The table holds 6 crystals that contain silver with their band gap and reflectance at 589 nm, all calculated with SCAN+rVV10 using VASP. The crystal structures had been relaxed with r2SCAN before these calculations.

```
crystal,structure,band gap (eV),reflectance at 589 nm (%)
CaAgAuSiS4,C2,1.0,22
Ca2Ag3AuSi2S8,P2,1.5,22
Ca2AgAu3Si2S8,P2,1.2,22
GaCd2AgO4,I-42m,0.0,14
CaAg2SiS4,I222,0.8,22
GaCd2AgO4,Ama2,0.0,12
```

Averaged over the 3 crystals that contain gold, the band gap is 1.2 eV. For the rest it is 0.3 eV. As a rough rule, a larger band gap comes with a higher reflectance at 589 nm in these crystals.

These calculations don't tell me whether all of these crystals can actually be made. Some exist only on paper.